In the table, 7 crystals with the Heusler structure are given with their density of states at the Fermi level and maximum zone-centre phonon frequency without LO shift, which were obtained from r2SCAN calculations in the unnamed code.

```
crystal  DOS at the Fermi level (states/eV per atom)  max. phonon at Γ, no LO shift (cm⁻¹)
Ni2AuSn                                          0.5                                195.14
LiTa2Mo                                          0.8                                457.11
TiNbMo2                                          1.1                                269.46
Ni2AgSn                                          0.5                                204.23
NbNiMo2                                          1.6                                232.17
Ta2HgMo                                          0.2                                196.85
Ta2CdMo                                          0.2                                199.89
```

A tendency can be seen for the density of states at the Fermi level to be higher in crystals whose maximum zone-centre phonon frequency without LO shift is higher. This does not hold for every pair. LiTa2Mo has a higher maximum zone-centre phonon frequency without LO shift than NbNiMo2 (457.11 cm⁻¹ against 232.17 cm⁻¹), but a lower density of states at the Fermi level (0.8 states/eV per atom against 1.6 states/eV per atom). Among the listed crystals, the maximum zone-centre phonon frequency without LO shift is highest for LiTa2Mo, at 457.11 cm⁻¹, and lowest for Ni2AuSn, at 195.14 cm⁻¹.